For 6 crystals with the rock-salt structure I calculated the transverse speed of sound, volume per atom and elastic constant C44 with r2SCAN+D3(BJ), using VASP 6.6.1. The results are in the table below.

| crystal | transverse speed of sound (km/s) | volume per atom (Å³) | C44 (GPa) |
|---|---|---|---|
| MgO | 6.26 | 9.09 | 161 |
| CaO | 5.00 | 13.72 | 79 |
| SrO | 3.50 | 17.07 | 55 |
| SrS | 3.15 | 27.19 | 27 |
| SrSe | 2.61 | 30.37 | 23 |
| SrTe | 2.20 | 37.06 | 16 |

Volume per atom ranges from 9.09 Å³ for MgO up to 37.06 Å³ for SrTe. Sorted by elastic constant C44, the crystals fall in exactly the reverse order of a sort by volume per atom. The 3 crystals that contain oxygen have a mean volume per atom of 13.29 Å³. The others average 31.54 Å³. In the series SrO 17.07 Å³, SrS 27.19 Å³, SrSe 30.37 Å³, SrTe 37.06 Å³, only one element changes, moving down its group, and the volume per atom goes up every time.